For 8 crystals of space group P2_1/m, band gaps were calculated with PBE in GPAW. The table sums up what came out. The crystal structures had been relaxed beforehand with PBEsol. The mean atomic mass in the table is not a calculated result. It follows directly from the formula.

| crystal | band gap (eV) | mean atomic mass (u) |
|---|---|---|
| ZrTaSi2 | 0.0 | 82.1 |
| TiIrSi2 | 0.0 | 74.1 |
| VCo2PtSi2 | 0.0 | 70.0 |
| CoNi3Si2 | 0.0 | 48.5 |
| BaHfAl2O6 | 2.3 | 46.6 |
| HfSiO4 | 4.7 | 45.1 |
| BaZrAl2O6 | 2.1 | 37.9 |
| BaTiAl2O6 | 1.7 | 33.5 |

Sorting by band gap mostly sorts by mean atomic mass in reverse: crystals with a larger band gap generally show a lower mean atomic mass. The trend breaks for BaHfAl2O6 and BaTiAl2O6. With 2.3 eV against 1.7 eV, the band gap of BaHfAl2O6 is larger, while its mean atomic mass of 46.6 u is higher than the 33.5 u of BaTiAl2O6. The 4 crystals that contain oxygen have a mean band gap of 2.7 eV, against 0.0 eV for the rest.